# Table of lattice parameter a and density for crystals of space group I-4m2 that contain sulfur

Using GPAW 26.7.0 with PBE, lattice parameter a and density were computed for 17 crystals of space group I-4m2 that contain sulfur, and these values make up the table below.

| crystal | a (Å) | density (g/cm³) |
|---|---|---|
| PbBi2Te2S2 | 6.1889 | 7.116 |
| SnBi2Te2S2 | 6.1223 | 6.683 |
| In2SnTe2S2 | 6.1095 | 5.635 |
| SnSb2Te2S2 | 6.0230 | 5.617 |
| GeBi2Te2S2 | 6.0070 | 6.716 |
| Sc2SnTe2S2 | 5.9170 | 4.666 |
| Ge4TeSeS2 | 5.6660 | 5.171 |
| GeSb2S4 | 5.4898 | 4.502 |
| ScGeSbS4 | 5.3819 | 3.930 |
| ZrHfS4 | 5.0639 | 4.557 |
| TiSnS4 | 4.9253 | 3.338 |
| Cd3Te2S | 4.5196 | 5.355 |
| RbZn2AsS | 4.4987 | 3.866 |
| MgCd2S3 | 4.1383 | 3.839 |
| ZnCd2S3 | 4.0521 | 4.485 |
| Zn3TeS2 | 4.0321 | 4.677 |
| MnS | 3.9192 | 3.499 |

If the rows are compared pairwise, the one with the larger lattice parameter a usually also has the higher density. Against the tendency, ScGeSbS4 combines a larger lattice parameter a than Zn3TeS2 (5.3819 Å against 4.0321 Å) with a density that is lower (3.930 g/cm³ against 4.677 g/cm³).

Likewise, compare GeSb2S4 with Cd3Te2S. The lattice parameter a of GeSb2S4 is larger (5.4898 Å versus 4.5196 Å), and still its density of 4.502 g/cm³ is lower than that of Cd3Te2S, which is 5.355 g/cm³. The lattice parameter a ranges from 3.9192 Å for MnS up to 6.1889 Å for PbBi2Te2S2. Compared with measurement, PBE usually gives slightly larger volumes and therefore slightly lower densities.